### Values of electron affinity and band gap in films with (001) faces

For 8 films with (001) faces, we calculated the electron affinity and band gap with PBE, using GPAW 26.7.0. The results are collected in the table below. All structures were taken from an earlier relaxation with LDA.

| crystal | crystal structure | film | electron affinity (eV) | band gap (eV) |
|---|---|---|---|---|
| MgO(001) | rock salt | 12.5 Å | 1.40 | 3.75 |
| ZrHfO4(001) | P2_1/c | 10.7 Å | 2.86 | 3.63 |
| PbS(001) | rock salt | 8.8 Å | 3.25 | 0.90 |
| TiO2(001) | P4_2/mnm | 4.4 Å | 3.88 | 1.38 |
| FeS2(001) | – | 8 Å, S at the surface | 3.99 | 0.52 |
| SiO2(001) | P4_12_12 | 6.8 Å | 4.11 | 3.77 |
| Ta2O5(001) | C2/m | 13.8 Å | 4.18 | 2.19 |
| ZnSnO3(001) | C2/m | 11.6 Å | 6.00 | 1.71 |

ZnSnO3(001) has the largest electron affinity in the table, at 6.00 eV, and MgO(001) has the smallest electron affinity, at 1.40 eV. The band gap and the electron affinity do not appear to be related in any systematic way here. MgO(001) and SiO2(001) have almost the same band gap (3.75 eV and 3.77 eV) but a clearly different electron affinity: 1.40 eV against 4.11 eV.